The table below lists the shear modulus and elastic constant C44 of 15 crystals that contain gallium. All values were calculated with MACE-MPA-0+D3(BJ) in MACE 0.3.16.

| crystal | structure | shear modulus (GPa) | C44 (GPa) |
|---|---|---|---|
| Ga3In5Se8 | P3m1 | 16.36 | 9.5 |
| Ga3In5S8 | P3m1 | 17.80 | 9.7 |
| Ga3In5Te8 | P3m1 | 13.40 | 10.4 |
| GaInTe2 | R3m | 16.43 | 13.9 |
| GaTe | P6_3mc | 19.63 | 16.1 |
| AlGaInSb3 | P3m1 | 21.99 | 18.7 |
| Ga4In3Sb4As3 | R3m | 21.96 | 18.8 |
| Ga2In3As3P2 | R3m | 25.38 | 21.6 |
| AlGa2Sb3 | P3m1 | 25.85 | 22.2 |
| AlGaAg2O4 | R-3m | 60.94 | 25.5 |
| GaInAs2 | P-4m2 | 23.97 | 38.2 |
| Zn2AlGaIn2O8 | R3m | 56.52 | 56.0 |
| AlGaBi2O6 | R-3 | 72.03 | 61.0 |
| ScGa5N6 | R3 | 84.57 | 73.6 |
| AlGaIn2O6 | P-6m2 | 78.78 | 102.5 |

Crystals with a higher shear modulus generally also had a higher elastic constant C44. This did not hold for AlGa2Sb3 and GaInAs2. The shear modulus of AlGa2Sb3, 25.85 GPa, exceeded that of GaInAs2, 23.97 GPa, but the elastic constant C44 of AlGa2Sb3 was lower, at 22.2 GPa against 38.2 GPa. The 4 crystals that contain oxygen had a mean elastic constant C44 of 61.2 GPa, against 23.0 GPa for the others.